## Computed density of states near the Fermi level, lattice parameter a and density for crystals of space group Pm-3n

For 8 crystals of space group Pm-3n, we calculated the density of states near the Fermi level, lattice parameter a and density with r2SCAN-L, using VASP. The results are collected in the table below. Unlike the other columns, the mean atomic mass is fixed by the formula and was not calculated.

| crystal | DOS within 0.2 eV of the Fermi level (states/eV per atom) | a (Å) | mean atomic mass (u) | density (g/cm³) |
|---|---|---|---|---|
| Zr3Sn | 1.399 | 5.64 | 98.10 | 7.267 |
| Hf3Pt | 1.114 | 5.39 | 182.64 | 15.493 |
| Nb3Sn | 1.511 | 5.31 | 99.36 | 8.800 |
| Nb3Pt | 1.329 | 5.19 | 118.45 | 11.286 |
| Ta3Pt | 1.165 | 5.18 | 184.48 | 17.585 |
| Ta3Ir | 0.390 | 5.16 | 183.77 | 17.773 |
| Mo3Sn | 0.596 | 5.11 | 101.64 | 10.104 |
| PtW3 | 0.932 | 5.03 | 186.65 | 19.448 |

A higher density of states near the Fermi level is mostly accompanied by a larger lattice parameter a in this set, though not in every case. An example that departs from the trend is Nb3Pt. Its density of states near the Fermi level of 1.329 states/eV per atom lies above the 1.114 states/eV per atom of Hf3Pt, yet its lattice parameter a is smaller: 5.19 Å against 5.39 Å. The tendency likewise fails for PtW3 and Ta3Ir. At 0.932 states/eV per atom, the density of states near the Fermi level of PtW3 is higher than the 0.390 states/eV per atom of Ta3Ir, while its lattice parameter a, at 5.03 Å, is smaller than that of Ta3Ir (5.16 Å). Taking only the 3 crystals that contain tin, the mean lattice parameter a comes to 5.35 Å. Over all other entries it is 5.19 Å.